We begin with a table of 16 point defects in crystals that contain carbon. It shows the maximum atomic spin moment and density of states near the Fermi level of each crystal, calculated in the unnamed code with r2SCAN. Before these calculations were made, the structures were relaxed with PBEsol.

| crystal | crystal structure | defect | max. spin moment of an atom (μB) | DOS within 0.4 eV of the Fermi level (states/eV per atom) |
|---|---|---|---|---|
| NbVC2 | P-6m2 | N-doped, cell of 36 atoms | 0.68 | 0.505 |
| VTl2CS | P-6m2 | N-doped, cell of 35 atoms | 1.11 | 0.240 |
| CrW3C2N2 | Fmm2 | W vacancy (next to 4 C and 2 N), −2.4% biaxial strain in the (001) plane, cell of 23 atoms | 1.25 | 0.242 |
| MgTiCo6C2 | P4/mmm | C vacancy, cell of 39 atoms | 1.34 | 0.546 |
| Hf5VC2N4 | Cm | Ti-doped, cell of 36 atoms | 1.47 | 0.237 |
| HfTi3CN3 | R3m | V-doped, +4.5% biaxial strain in the (0001) plane, cell of 32 atoms | 1.60 | 0.346 |
| Mg2Co3Ni3C2 | P-4m2 | Co-on-Mg antisite (next to 4 Co and 8 Ni), cell of 40 atoms | 2.21 | 0.535 |
| Fe3C | Pnma | Co-doped, cell of 32 atoms | 2.26 | 0.552 |
| TiVC2 | P4/mmm | Mn-doped, cell of 32 atoms | 2.28 | 0.395 |
| Hf2CrCN2 | P3m1 | Cr-on-Hf antisite (next to 3 C and 3 N), cell of 24 atoms | 2.32 | 0.308 |
| Si7Ge2SnC6 | Pm | Fe-doped, cell of 32 atoms | 2.40 | 0.104 |
| Zr2W2C3 | R3m | Fe-doped, cell of 28 atoms | 2.56 | 0.356 |
| TiNbCN | R3m | Mn-doped, cell of 28 atoms | 2.57 | 0.354 |
| NbMnC | Pnc2 | P-doped, cell of 24 atoms | 2.71 | 0.494 |
| Mn6AlCuC2 | P4/mmm | Li-doped, cell of 40 atoms | 2.71 | 0.537 |
| Ti3NbCN3 | R3m | Mn-doped, cell of 32 atoms | 3.63 | 0.364 |

If we compare maximum atomic spin moment and density of states near the Fermi level, no consistent pattern emerges in this set.